### The Fermi velocity and elastic constant C11 of crystals of the CsCl type

Here we compare 8 crystals of the CsCl type by their Fermi velocity and elastic constant C11. The values are not measured but calculated, with optB88-vdW in CP2K 2026.2.

```
crystal  mean Fermi velocity (×10⁵ m/s)  C11 (GPa)
AlRu                              5.424     313.44
InNi                              7.559     142.82
ScAg                              4.089     108.91
YAg                               5.358     101.37
YAl                               5.543      80.07
CdAg                             15.727      74.25
InAu                             11.390      63.73
LaAg                              4.198      62.27
```

No crystal in the table exceeds AlRu in elastic constant C11, which reaches 313.44 GPa there, and none falls below LaAg, at 62.27 GPa. There is no obvious connection here between Fermi velocity and elastic constant C11.

Along ScAg 108.91 GPa, YAg 101.37 GPa, LaAg 62.27 GPa, where one element moves down its group while the rest stay the same, the elastic constant C11 decreases step by step. Compare AlRu and YAg. Their Fermi velocity is almost equal, at 5.424 ×10⁵ m/s and 5.358 ×10⁵ m/s, whereas the elastic constant C11 is 313.44 GPa for the one and 101.37 GPa for the other.